Calculated minimum direct gap and formation energy are given for 12 crystals that contain sulfur, using r2SCAN as implemented in GPAW.

\begin{tabular}{lrr}
\hline
crystal & minimum direct gap (eV) & formation energy (eV/atom) \\
\hline
Mg2SeS (Pmmn) & 2.72 & -1.572 \\
Mg3Se2S (P-3m1) & 3.53 & -1.532 \\
TaSN (C2/m) & 1.88 & -0.994 \\
MgCd5S6 (Cm) & 1.86 & -0.961 \\
Zn2CdSeS2 (I-4m2) & 1.80 & -0.880 \\
Cd6Se5S (Cm) & 1.04 & -0.763 \\
Cd3TeSeS (Imm2) & 0.94 & -0.689 \\
Pb5Se4S (Immm) & 0.62 & -0.672 \\
ZnHgS2 (R3m) & 0.82 & -0.591 \\
Cu4SiGeS6 (P1) & 0.77 & -0.494 \\
InSnPS6 (R3) & 1.14 & -0.319 \\
CuBSeS (P-4) & 1.83 & -0.311 \\
\hline
\end{tabular}

- Among all entries, CuBSeS has the highest formation energy at −0.311 eV/atom, while Mg2SeS has the lowest at −1.572 eV/atom.
- Crystals with a larger minimum direct gap tend to have a lower formation energy.
- This does not hold for CuBSeS and Cd3TeSeS: CuBSeS has the larger minimum direct gap (1.83 eV against 0.94 eV), but its formation energy is higher (−0.311 eV/atom against −0.689 eV/atom).
- Likewise, InSnPS6 shows a larger minimum direct gap than Pb5Se4S (1.14 eV versus 0.62 eV), while its formation energy (−0.319 eV/atom) is higher than that of Pb5Se4S (−0.672 eV/atom).
- Crystals that contain magnesium (3 in total) have a mean formation energy of −1.355 eV/atom, against −0.635 eV/atom for the others.